We calculated the minimum direct gaps of 6 crystals of space group Pnma with PBE+D3. The runs were done in PySCF. The table below collects the results. The crystal structures were relaxed beforehand with PBE+D3(BJ). The mean atomic mass is not a computed result. It follows directly from the chemical formula.

| crystal | mean atomic mass (u) | minimum direct gap (eV) |
|---|---|---|
| Sb2Se3 | 96.09 | 0.80 |
| As2Se3 | 77.35 | 0.73 |
| BiSI | 122.65 | 1.69 |
| In2Se3 | 93.31 | 0.83 |
| Bi2Se3 | 130.97 | 0.92 |
| BaI2 | 130.38 | 3.55 |

The minimum direct gap reaches its maximum of 3.55 eV for BaI2. Its minimum, 0.73 eV, belongs to As2Se3. A larger minimum direct gap usually goes with a higher mean atomic mass in this set. Compare BiSI with Bi2Se3. The minimum direct gap is larger for BiSI (1.69 eV against 0.92 eV). The mean atomic mass is lower for BiSI (122.65 u against 130.97 u). Along the series As2Se3 0.73 eV, Sb2Se3 0.80 eV, Bi2Se3 0.92 eV, one element moves down its group. The minimum direct gap rises at each step.